We calculated formation energies for 12 crystals that contain silver. The method was PBEsol. The program was GPAW. The results are listed below. Unlike the other columns, the mean atomic mass needs no calculation. It is fixed by the formula.

| crystal | formation energy (eV/atom) | mean atomic mass (u) |
|---|---|---|
| AlAgO2 (R-3m) | -1.9966 | 41.71 |
| AgBC (P6_3/mmc) | 0.3616 | 43.56 |
| CuAgSi4As6 (Cm) | 0.0053 | 61.11 |
| FeAg2SnS4 (Fmm2) | -0.2549 | 64.82 |
| MgAg (P3m1) | -0.0642 | 66.09 |
| In5AgS8 (F-43m) | -0.5763 | 67.03 |
| ZrNi4Ag (F-43m) | -0.3794 | 72.31 |
| InAgAsCl (I2_12_12_1) | -0.2308 | 83.27 |
| Sr5AlAg4 (P4/mmm) | -0.1869 | 89.66 |
| CsKAgBiBr6 (F-43m) | -1.2159 | 96.83 |
| Ag2Sb (P4/nmm) | 0.0306 | 112.50 |
| LiTa2AgTe6 (C2/m) | -0.3660 | 124.23 |

Knowing the formation energy of a crystal here says little about its mean atomic mass.